**Elastic constant C13, volume per atom and elastic constant C33: results for crystals that contain barium**

This table holds elastic constant C13, volume per atom and elastic constant C33 for 10 crystals that contain barium. The calculations used PBE as implemented in the unnamed plane-wave code. Mean atomic masses come from the formulas, not from the calculations.

| crystal | C13 (GPa) | mean atomic mass (u) | volume per atom (Å³) | C33 (GPa) |
|---|---|---|---|---|
| BaZrTe3 (P6_3/mmc) | 15.8 | 122.27 | 34.94 | 58 |
| BaCa4Si3 (P4/mmm) | 20.9 | 47.74 | 30.22 | 77 |
| Ba6GaN5 (P6_3/mcm) | 25.3 | 80.31 | 25.16 | 100 |
| BaSrSi4 (P-3m1) | 27.0 | 56.22 | 24.52 | 70 |
| Ba2HfPbO6 (P4/mmm) | 67.1 | 75.63 | 15.55 | 239 |
| Ba2TiPbO6 (P4/mmm) | 68.1 | 62.57 | 14.67 | 223 |
| BaLaCu2O6 (P4/mmm) | 91.9 | 49.93 | 12.12 | 240 |
| Ba3ZrHf2O9 (P-3m1) | 95.0 | 66.95 | 14.96 | 270 |
| Ba3ZrNb2O9 (P-3m1) | 110.8 | 55.53 | 14.35 | 264 |
| BaNb2PbO6 (P4/mmm) | 111.2 | 62.63 | 13.81 | 299 |

Where the elastic constant C33 is higher, the elastic constant C13 is usually higher too. Compare BaCa4Si3 and BaSrSi4. BaCa4Si3 has a higher elastic constant C33 (77 GPa, against 70 GPa for BaSrSi4), but a lower elastic constant C13 (20.9 GPa, against 27.0 GPa).